**Calculated volume per atom and band gap of crystals of space group Pm**

Below are 12 crystals of space group Pm with their volume per atom and band gap, each calculated with HSE06+D3 using VASP 6.6.1.

```
crystal       volume per atom (Å³)  band gap (eV)
Sc2Sb2Te3Se3                 28.43          0.680
BiSb3Te4Se2                  30.97          0.391
Sb5As3Se12                   26.73          1.094
Bi2Sb2Te3S3                  29.98          0.569
Sc3SbTe4Se2                  28.50          1.264
Al2Bi2Te3S3                  26.84          0.941
HfTiS6                       19.55          1.434
In2Bi2Te3S3                  29.08          0.958
Ga2Bi2Te3S3                  26.89          0.486
WMoSe4                       20.25          1.508
Y2Bi2Te3S3                   30.19          1.161
BaPb3O4                      19.53          2.915
```

At 2.915 eV, the band gap of BaPb3O4 is the largest in the table. The smallest band gap belongs to BiSb3Te4Se2, with 0.391 eV. Crystals with a larger volume per atom tend to have a smaller band gap, though not in every case. One exception involves Y2Bi2Te3S3 and Ga2Bi2Te3S3. The volume per atom of Y2Bi2Te3S3 (30.19 Å³) exceeds that of Ga2Bi2Te3S3 (26.89 Å³), while its band gap (1.161 eV) is larger than that of Ga2Bi2Te3S3 (0.486 eV). Among the crystals that contain tellurium, 8 in number, the band gap averages 0.806 eV. Among the rest it averages 1.738 eV. The volume per atom hardly differs between HfTiS6 and BaPb3O4, at 19.55 Å³ and 19.53 Å³, while the band gap differs clearly, at 1.434 eV and 2.915 eV. The band gap neither rises nor falls all the way along Al2Bi2Te3S3 0.941 eV, Ga2Bi2Te3S3 0.486 eV, In2Bi2Te3S3 0.958 eV, where a single element descends its group.